Table of density, density of states near the Fermi level and volume per atom for crystals of three elements

Listed are 10 crystals of three elements. For each, density, density of states near the Fermi level and volume per atom were calculated with PBEsol, using Quantum ESPRESSO.

| crystal | structure | density (g/cm³) | DOS within 0.2 eV of the Fermi level (states/eV per atom) | volume per atom (Å³) |
|---|---|---|---|---|
| CrWN2 | P-6m2 | 12.015 | 0.77 | 9.1 |
| ZrNb2N3 | I4/mmm | 8.076 | 0.41 | 10.9 |
| WMoN | I-4m2 | 13.751 | 0.65 | 11.8 |
| TiBiO3 | cubic perovskite | 8.414 | 0.45 | 12.0 |
| ZnNiAg | P-62m | 9.253 | 0.43 | 13.9 |
| YRu3Sn2 | P6/mmm | 9.185 | 1.04 | 19.0 |
| Ag2AuSn3 | Fmm2 | 10.098 | 0.35 | 21.1 |
| SrAg2As2 | P4/nmm | 6.987 | 0.29 | 21.5 |
| Li3TaTe4 | Pm-3m | 5.949 | 0.99 | 24.8 |
| CsTi2P2 | I4/mmm | 3.792 | 0.61 | 25.4 |

The largest value of volume per atom belongs to CsTi2P2 (25.4 Å³), the smallest to CrWN2 (9.1 Å³). In most cases, the larger the volume per atom, the lower the density. Ag2AuSn3 departs from the tendency relative to ZrNb2N3: volume per atom 21.1 Å³ against 10.9 Å³, density 10.098 g/cm³ against 8.076 g/cm³. Its density is thus higher although its volume per atom is larger. Mean atomic mass: 128 u for Ag2AuSn3, 53 u for ZrNb2N3. This difference outweighs the larger volume per atom of Ag2AuSn3, which is therefore the denser crystal. Crystals that contain nitrogen (3 entries) have a mean volume per atom of 10.6 Å³, the others one of 19.7 Å³. With volume per atom values of 11.8 Å³ and 12.0 Å³, WMoN and TiBiO3 are close in volume per atom. Their density differs clearly: 13.751 g/cm³ against 8.414 g/cm³.